Densities of states near the Fermi level of crystals of space group P-6m2

For 14 crystals of space group P-6m2, the densities of states near the Fermi level given here were calculated with LDA, using SIESTA. The structural parameters on which these values rest were obtained in an earlier relaxation with PBE+D3(BJ). The column giving the mean atomic mass follows from the formula and therefore carries no computational uncertainty.

\begin{tabular}{lrr}
\hline
crystal & DOS within 0.2 eV of the Fermi level (states/eV per atom) & mean atomic mass (u) \\
\hline
WPF & 0.922 & 77.9 \\
MoPF & 0.870 & 48.6 \\
VBiS4 & 0.772 & 64.7 \\
TiReS4 & 0.732 & 60.4 \\
VBiTe4 & 0.630 & 128.4 \\
VBiSe4 & 0.618 & 96.0 \\
ReWS4 & 0.590 & 83.0 \\
PtTeS & 0.564 & 118.2 \\
VReTe2S2 & 0.552 & 92.7 \\
TiNbS4 & 0.534 & 44.8 \\
ZrTaS4 & 0.461 & 66.7 \\
TaMoS4 & 0.395 & 67.5 \\
ScTl2AsP2 & 0.299 & 98.4 \\
ScGa2AsP2 & 0.152 & 53.5 \\
\hline
\end{tabular}

Within this table, the mean atomic mass and the density of states near the Fermi level show no clear relation to each other. The highest density of states near the Fermi level in the table belongs to WPF (0.922 states/eV per atom), the lowest to ScGa2AsP2 (0.152 states/eV per atom).